# Films that contain nitrogen: calculated mean nearest-neighbour distance and surface energy

The table lists the mean nearest-neighbour distance and surface energy of 14 films that contain nitrogen, calculated with SevenNet-0 in SevenNet.

```
crystal	crystal structure	film	mean nearest-neighbour distance (Å)	surface energy (J/m²)
MgSiN2(11-20)	P3m1	7.8 Å	1.779	0.9
ZnGeN2(11-20)	R3m	8.1 Å	1.866	1.1
GaAlN2(11-20)	P3m1	9.5 Å	1.877	1.9
TiMoN(110)	I4_1md	7.4 Å	2.018	2.1
HfNF(100)	Pmn2_1	8.3 Å	2.025	1.6
TiNbN2(11-20)	P-6m2	5.8 Å	2.031	2.4
TiNb3N4(11-20)	P-6m2	5.9 Å	2.073	2.2
Ti2CN(010)	Pmmn	6.4 Å	2.079	1.6
Sc2GaN3(10-10)	P-3m1	10.8 Å	2.082	2.3
YSc2N3(10-10)	P-3m1	11.3 Å	2.149	2.4
Nb2CN(100)	Imm2	7.5 Å	2.152	2.0
ScInN2(110)	P4/mmm	9.1 Å	2.219	0.8
Zr6CN5(100)	C2/m	4.9 Å	2.227	2.3
ZrN(001)	rock salt	18.2 Å	2.235	1.1
```

Among these crystals, the mean nearest-neighbour distance is largest for ZrN(001) (2.235 Å) and smallest for MgSiN2(11-20) (1.779 Å). No clear trend links the surface energy to the mean nearest-neighbour distance here.